Calculated surface energy, electron affinity, band gap and mean nearest-neighbour distance of films that contain sulfur

This table contains calculated surface energy, electron affinity, band gap and mean nearest-neighbour distance for 9 films that contain sulfur. Method: PBEsol. Code: unnamed code.

```
crystal            crystal structure    film  surface energy (J/m²)  electron affinity (eV)  band gap (eV)  mean nearest-neighbour distance (Å)
Be4CdSe2S3(11-20)                R3m   3.6 Å                  0.354                     3.1            3.2                                2.073
MgZn2CdS4(11-20)                P3m1   9.8 Å                  0.455                     3.7            2.3                                2.328
Zn2Cd2HgS5(11-20)                R3m   6.0 Å                  0.386                     4.1            1.9                                2.371
ZnHgSeS(11-20)                   R3m   4.1 Å                  0.253                     4.0            1.7                                2.338
CdPbSeS(11-20)                   R3m   8.3 Å                  0.289                     3.6            1.7                                2.592
Zn5Te2S3(100)                     C2  13.4 Å                  0.749                     4.3            1.2                                2.340
Ag2S3(100)                      Fdd2  12.0 Å                  0.456                     4.5            0.9                                2.214
Pb2SeS(10-10)                   R-3m   3.7 Å                  0.488                     3.8            0.5                                2.695
SnSeS(110)                      Imma  13.3 Å                  0.340                     5.4            0.4                                2.577
```

The table shows a broad inverse relation between electron affinity and band gap: a larger electron affinity usually accompanies a smaller band gap. Counter to this, Zn2Cd2HgS5(11-20) combines a larger electron affinity than Pb2SeS(10-10) (4.1 eV against 3.8 eV) with a larger band gap (1.9 eV against 0.5 eV). The 4 crystals that contain cadmium have a mean electron affinity of 3.6 eV, the remaining ones 4.4 eV. SnSeS(110) has the largest electron affinity in the table, 5.4 eV. The smallest is that of Be4CdSe2S3(11-20), 3.1 eV.